The table lists minimum direct gap, electron affinity and ionisation energy for 8 films that contain sodium, all calculated with PBE0@PBE in GPAW 26.7.0. All structures come from an earlier relaxation with r2SCAN, a different method.

```
crystal,crystal structure,film,minimum direct gap (eV),electron affinity (eV),ionisation energy (eV)
NaCl(001),rock salt,8.4 Å,7.1,1.01,8.12
Na3BrCl2(110),I4/mmm,5.7 Å,6.8,1.27,8.01
NaNbO3(11-20),R3c,5.5 Å,6.0,1.43,7.33
Na2PtH6(111),Fm-3m,12.5 Å,5.6,1.48,6.96
NaSnP(11-20),P6_3mc,7.9 Å,2.2,2.13,4.34
NaInSe2(11-20),R-3m,4.0 Å,3.7,2.81,6.53
NaNO2(010),Imm2,10.8 Å,4.8,3.24,7.96
NaIO4(001),I4_1/a,11.7 Å,5.1,4.87,9.94
```

NaCl(001) shows the largest minimum direct gap here (7.1 eV), NaSnP(11-20) the smallest (2.2 eV). In most cases, the electron affinity is smaller where the minimum direct gap is larger. Compare NaIO4(001) with NaSnP(11-20): NaIO4(001) has the larger minimum direct gap, 5.1 eV against 2.2 eV, and still its electron affinity (4.87 eV) is larger than that of NaSnP(11-20) (2.13 eV).